Calculated mean nearest-neighbour distance, shear modulus, transverse speed of sound and Poisson's ratio for crystals that contain gallium

Calculations with r2SCAN in the unnamed plane-wave code provide the mean nearest-neighbour distance, shear modulus, transverse speed of sound and Poisson's ratio of the 10 crystals that contain gallium compiled below.

| crystal | mean nearest-neighbour distance (Å) | shear modulus (GPa) | transverse speed of sound (km/s) | Poisson's ratio |
|---|---|---|---|---|
| GaAlN2 (Pmn2_1) | 1.90 | 123.00 | 5.085 | 0.249 |
| Sc3Ga2InN6 (Cm) | 2.18 | 115.28 | 4.389 | 0.268 |
| Sc2GaN3 (P-6m2) | 2.09 | 76.15 | 4.148 | 0.309 |
| Ga5AsP3N (Imm2) | 2.27 | 59.85 | 3.558 | 0.242 |
| Gd3GaO6 (R3) | 2.10 | 56.97 | 2.699 | 0.326 |
| Al2GaAs2P (P3m1) | 2.41 | 48.13 | 3.547 | 0.248 |
| Lu2Ga8Cu (P4/mmm) | 2.72 | 38.80 | 2.156 | 0.292 |
| Ga2In2SbP3 (Cmm2) | 2.48 | 37.71 | 2.788 | 0.264 |
| GaInS3 (R32) | 2.48 | 29.73 | 2.539 | 0.350 |
| ZnAlGaSe4 (I-4) | 2.41 | 27.33 | 2.416 | 0.245 |

Lu2Ga8Cu has the largest mean nearest-neighbour distance in the table (2.72 Å), and GaAlN2 the smallest mean nearest-neighbour distance (1.90 Å). For the majority of entries, a higher shear modulus is accompanied by a smaller mean nearest-neighbour distance. The tendency does not hold for Lu2Ga8Cu relative to ZnAlGaSe4: with 38.80 GPa against 27.33 GPa, Lu2Ga8Cu has the higher shear modulus, but its mean nearest-neighbour distance of 2.72 Å is larger than that of ZnAlGaSe4, 2.41 Å.